## Calculated band gap and effective electron mass of crystals of four elements

The band gap and effective electron mass of 14 crystals of four elements were computed at the LDA level with GPAW. The table below gives the results. All structures were taken from prior relaxations with r2SCAN.

| crystal | structure | band gap (eV) | electron mass (mₑ) |
|---|---|---|---|
| Zn2BeHg3S6 | Cm | 0.3 | 0.07 |
| MgPbTeSe | R3m | 0.4 | 0.22 |
| BeAg2GeS4 | I-42m | 0.6 | 0.16 |
| YScAl2N4 | Pmmm | 0.6 | 0.22 |
| ZnPb3Se2S2 | Cm | 0.8 | 0.33 |
| Mg2Cd4Se3S3 | P3m1 | 0.8 | 0.12 |
| Zn2Cd9HgS12 | Cm | 0.8 | 0.10 |
| ZnIn4CdS8 | F-43m | 0.9 | 0.10 |
| Ga3InCd2S8 | C2 | 0.9 | 0.20 |
| Li2ScAsS4 | C2/m | 1.5 | 0.88 |
| NaTl2RhF6 | Fm-3m | 1.5 | 0.83 |
| Sr2ScNbO6 | Fm-3m | 2.7 | 0.57 |
| Mg2TiGeO6 | Cc | 3.6 | 0.52 |
| Cs2LiYCl6 | Fm-3m | 4.7 | 1.34 |

The band gap mostly rose with the effective electron mass across the table. MgPbTeSe (effective electron mass 0.22 mₑ, band gap 0.4 eV) and ZnIn4CdS8 (effective electron mass 0.10 mₑ, band gap 0.9 eV) did not fit: the crystal with the larger effective electron mass had the smaller band gap. The 4 crystals that contain cadmium had a mean effective electron mass of 0.13 mₑ. The others had a mean of 0.51 mₑ.

Band gaps calculated with LDA are usually smaller than measured ones. The calculations gave no information on whether each crystal can actually be made. Some of them exist only on paper.